The following table lists 10 films with (010) faces together with their density of states near the Fermi level, work function, surface energy and mean nearest-neighbour distance, values that were obtained from PBE calculations carried out in VASP.

```
crystal	crystal structure	film	DOS within 0.2 eV of the Fermi level (states/eV per atom)	work function (eV)	surface energy (J/m²)	mean nearest-neighbour distance (Å)
LaSi(010)	Pnma	6.0 Å	1.09	3.00	0.91	2.77
TiNiSi(010)	Pnma	7.3 Å	1.06	4.44	2.53	2.37
NiPtSn2(010)	Pnnm	3.5 Å	0.75	4.42	0.93	2.60
Mo2C(010)	Pbcn	9.1 Å	0.72	4.15	2.97	2.08
Y2GaSn2As(010)	Amm2	6.6 Å	0.71	3.78	0.76	3.02
Ga3Sn(010)	Cm	5.2 Å	0.61	4.34	0.37	2.61
ZrSn2(010)	Fddd	12.1 Å	0.56	4.34	1.07	2.98
HfTi3N4(010)	C2/m	6.1 Å	0.51	3.26	2.71	2.02
ZrHfN2(010)	C2/m	6.5 Å	0.47	3.27	2.69	2.16
NiSi(010)	Pnma	6.8 Å	0.41	4.77	1.84	2.27
```

On the whole, crystals with a larger mean nearest-neighbour distance tend to have a lower surface energy, although the tendency is not without exceptions. An exception can be seen in ZrSn2(010) compared with Ga3Sn(010), since ZrSn2(010) has a larger mean nearest-neighbour distance (2.98 Å as opposed to 2.61 Å) but a higher surface energy (1.07 J/m² as opposed to 0.37 J/m²). The mean surface energy is 0.78 J/m² among the 4 crystals that contain tin and 2.27 J/m² among those that do not. Within this set, Mo2C(010) has the highest surface energy, at 2.97 J/m², whereas Ga3Sn(010) has the lowest surface energy, at 0.37 J/m².